Calculated work function and maximum atomic spin moment of films that contain manganese

Calculations with LDA in SIESTA 5.4.2 give the work function and maximum atomic spin moment for each of the 15 films that contain manganese in the table. All crystal structures had first been relaxed with PBEsol, and the calculations start from these.

| crystal | crystal structure | film | work function (eV) | max. spin moment of an atom (μB) |
|---|---|---|---|---|
| MnPdTe2(10-10) | P-3m1 | 3.6 Å | 4.877 | 3.94 |
| Mn2AlW(110) | Heusler | 4.1 Å | 4.787 | 1.66 |
| Mn2Al3B10(10-11) | – | 10 Å, Mn at the surface | 4.902 | 2.99 |
| MnFe2Ni3(001) | P2/m | 18.2 Å | 4.958 | 2.80 |
| NbMn(010) | Cmmm | 8.9 Å | 4.252 | 1.30 |
| MnRh2Sn(110) | Heusler | 6.6 Å | 4.631 | 3.93 |
| MnCoP(010) | Pnma | 6.8 Å | 4.554 | 3.25 |
| Mn2Co2SiGe(11-20) | P-6m2 | 7.9 Å | 4.853 | 2.52 |
| Mn3Sb2P(10-10) | – | 10 Å, P at the surface | 4.841 | 3.15 |
| CsMn2P2(101) | I4/mmm | 10.9 Å | 3.816 | 2.92 |
| YMnAl(100) | P4/nmm | 10.5 Å | 3.412 | 2.49 |
| MnNiSb(110) | half-Heusler | 6.2 Å | 4.430 | 3.93 |
| MnZnCdTe3(010) | Imm2 | 6.6 Å | 4.780 | 4.59 |
| NbMnP(010) | Pnma | 5.4 Å | 4.226 | 2.63 |
| MnSe2(001) | Pa-3 | 8.7 Å | 4.933 | 3.24 |

Of the crystals in the table, MnZnCdTe3(010) has the largest maximum atomic spin moment (4.59 μB) and NbMn(010) has the smallest maximum atomic spin moment (1.30 μB). No clear connection between the maximum atomic spin moment and the work function can be read from this table. Averaged over the 3 crystals that contain aluminium, the maximum atomic spin moment comes to 2.38 μB, compared with 3.18 μB for the rest.